Computed densities of states near the Fermi level across crystals that contain ruthenium

Runs with r2SCAN in VASP give the densities of states near the Fermi level of 17 crystals that contain ruthenium shown below. A prior relaxation with PBEsol supplies the structures used here. The formula alone fixes the mean atomic mass, so no calculation enters that column.

| crystal | mean atomic mass (u) | DOS within 0.2 eV of the Fermi level (states/eV per atom) |
|---|---|---|
| NiRu2SiGe2 (P3m1) | 72.36 | 0.93 |
| IrRu3Si4 (Pm) | 75.97 | 0.44 |
| ScFe2RuO6 (R3) | 35.37 | 0.33 |
| RuGeO4 (Cmmm) | 39.62 | 0.45 |
| Ni3Pd2RuSi3 (Amm2) | 63.80 | 0.44 |
| CuRu (WC type) | 82.31 | 1.16 |
| FeRu6Sb (P4/mmm) | 98.00 | 1.03 |
| MnRuP2 (P2_1/m) | 54.49 | 0.45 |
| RuMoN (P4/nmm) | 70.34 | 0.83 |
| IrRu3Ge4 (R3) | 98.24 | 0.65 |
| MnRu3 (P6_3/mmc) | 89.54 | 0.90 |
| ZrRuP (P-62m) | 74.42 | 0.60 |
| TiTaNb2Ru4 (Amm2) | 102.36 | 0.87 |
| PdRu3SiGe3 (Pm) | 81.95 | 0.43 |
| CoRu8 (I4/mmm) | 96.39 | 1.06 |
| BaSrRu2O6 (Fm-3m) | 52.31 | 0.27 |
| ScRuP (P-62m) | 59.00 | 0.29 |

As a rule, where the density of states near the Fermi level is higher, the mean atomic mass is higher too. Exceptions exist, among them CuRu and TiTaNb2Ru4. The density of states near the Fermi level of CuRu is higher (1.16 states/eV per atom versus 0.87 states/eV per atom), while its mean atomic mass is lower (82.31 u versus 102.36 u). Crystals that contain oxygen (3 in the table) average 0.35 states/eV per atom in density of states near the Fermi level, against 0.72 states/eV per atom for the others.